Calculated densities of states near the Fermi level in crystals of space group P6_3/mmc

Calculated densities of states near the Fermi level are given here for 15 crystals of space group P6_3/mmc. The method is r2SCAN, and the program is GPAW. The structures used here come from an earlier relaxation with PBEsol. Mean atomic masses come from the chemical formula alone.

```
crystal  DOS within 0.2 eV of the Fermi level (states/eV per atom)  mean atomic mass (u)
Sn                                                            0.02                 118.7
HfC                                                           0.07                  95.3
AlP                                                           0.10                  29.0
CaIn2                                                         0.13                  89.9
AlAs                                                          0.15                  51.0
Au                                                            0.27                 197.0
Ti2InC                                                        0.28                  55.6
ZrAs                                                          0.30                  83.1
Ti2GaC                                                        0.31                  44.4
Al                                                            0.37                  27.0
LaCrGe3                                                       0.41                  81.8
Ge                                                            0.42                  72.6
V2AlC                                                         0.54                  35.2
AlSb                                                          0.57                  74.4
Rh3W                                                          0.72                 123.1
```

Of the crystals in the table, Rh3W has the highest density of states near the Fermi level, at 0.72 states/eV per atom. The lowest density of states near the Fermi level belongs to Sn, at 0.02 states/eV per atom. No clear link between the density of states near the Fermi level and the mean atomic mass appears in these data. The density of states near the Fermi level rises steadily along AlP 0.10 states/eV per atom, AlAs 0.15 states/eV per atom, AlSb 0.57 states/eV per atom. In this series one element moves down its group.